Effective hole mass, effective electron mass and mean nearest-neighbour distance of crystals that contain chlorine

The table lists the effective hole mass, effective electron mass and mean nearest-neighbour distance of 9 crystals that contain chlorine, calculated with PBEsol in GPAW.

| crystal | structure | hole mass (mₑ) | electron mass (mₑ) | mean nearest-neighbour distance (Å) |
|---|---|---|---|---|
| Cs2LiInCl6 | R-3m | 1.6 | 0.7 | 2.7409 |
| PbCl2 | P4_2/mnm | 1.2 | 0.6 | 2.8622 |
| Li2AuCl3 | P-3m1 | 1.2 | 0.5 | 2.5893 |
| RbK2BiCl6 | Fm-3m | 1.0 | 0.7 | 2.9860 |
| Cs2AlInBr2Cl4 | I4/mmm | 0.8 | 0.4 | 2.7194 |
| Rb2CdICl3 | Immm | 0.6 | 0.5 | 2.7974 |
| TlCl | CsCl type | 0.3 | 0.2 | 3.2549 |
| CsRbPb2Cl6 | P4/mmm | 0.2 | 0.2 | 3.0271 |
| Cs2SnPbCl6 | P4/mmm | 0.1 | 0.2 | 2.9940 |

Where the effective hole mass is larger, the mean nearest-neighbour distance is mostly smaller. PbCl2 runs against this: its effective hole mass is larger than that of Cs2AlInBr2Cl4 (1.2 mₑ against 0.8 mₑ), but its mean nearest-neighbour distance is larger (2.8622 Å against 2.7194 Å). The mean nearest-neighbour distance ranges from 2.5893 Å for Li2AuCl3 to 3.2549 Å for TlCl.